Calculated change in volume per atom and distance to the site's neighbours of point defects in crystals that contain zinc

Calculations with PET-OMAD-S in UPET 0.3.1 provide the change in volume per atom and distance to the site's neighbours of 9 point defects in crystals that contain zinc, which are set out in the table below.

```
crystal     crystal structure                                                              defect  change in volume (%)  mean distance to neighbours (Å)
ZnCd5Te6                 P3m1                                                              20% Sb                  -0.5                           3.0782
Zn6Ni5Au                 Pmmm                                          Co-doped, cell of 24 atoms                  -0.2                           2.5455
Lu2Zn17                  R-3m                                          Ga-doped, cell of 38 atoms                   0.4                           2.6093
Zn3HgSe2S2                 Cm                                                            8.33% Al                   0.5                           2.3403
Zn2Al5                   C2/m                                                            6.67% Ge                   0.6                           2.8329
Zn2Sn2AsP3                 C2                      16.7% S, −1% biaxial strain in the (010) plane                   0.7                           2.5008
ZnAg2SiO4                  Pc                                          Ga-doped, cell of 32 atoms                   1.1                           1.8484
ZnGeAs2                 I-42d                                          Sn-doped, cell of 32 atoms                   1.4                           2.5926
MgZn2S3                  P3m1  Sn-doped, +1% biaxial strain in the (0001) plane, cell of 24 atoms                   3.2                           2.7119
```

Within this set, ZnCd5Te6 with 20% Sb has the largest distance to the site's neighbours, at 3.0782 Å, whereas Ga-doped ZnAg2SiO4 has the smallest distance to the site's neighbours, at 1.8484 Å. For the crystals considered here, knowing the change in volume per atom says little about the distance to the site's neighbours, as no consistent relation between them can be seen.